# Results for crystals of space group R3: lattice parameter a, Young's modulus and elastic constant C11

The table below lists 11 crystals of space group R3 with their lattice parameter a, Young's modulus and elastic constant C11. All values were calculated with SevenNet-l3i5+D3(BJ) in SevenNet 0.13.0.

| crystal | a (Å) | Young's modulus (GPa) | C11 (GPa) |
|---|---|---|---|
| CdGeCl6 | 6.37 | 17.55 | 36.4 |
| LuAlGa2S6 | 6.26 | 74.61 | 139.3 |
| La3ScO6 | 5.99 | 118.55 | 221.7 |
| La2YScO6 | 5.89 | 149.10 | 252.8 |
| Y2ScInO6 | 5.63 | 161.02 | 267.6 |
| Sc3SbO6 | 5.51 | 141.52 | 216.0 |
| HfTiZn2O6 | 5.21 | 186.82 | 306.9 |
| Mg2HfTiO6 | 5.19 | 198.69 | 296.3 |
| Cu2GeSnO6 | 5.14 | 131.17 | 288.6 |
| MgTi2NiO6 | 5.06 | 192.13 | 300.6 |
| YAl3O6 | 5.04 | 254.61 | 361.7 |

In most cases, the crystal with the larger lattice parameter a has the lower elastic constant C11. This does not hold for La2YScO6 and Sc3SbO6. The lattice parameter a of La2YScO6 is larger (5.89 Å against 5.51 Å), but its elastic constant C11 of 252.8 GPa is higher than the 216.0 GPa of Sc3SbO6. Likewise, HfTiZn2O6 does not follow the tendency when set beside Cu2GeSnO6. Its lattice parameter a (5.21 Å) is larger than that of Cu2GeSnO6 (5.14 Å), while its elastic constant C11 (306.9 GPa) is higher than that of Cu2GeSnO6 (288.6 GPa). Splitting the table helps here: the 3 crystals that contain titanium have an average lattice parameter a of 5.15 Å, the other crystals one of 5.73 Å.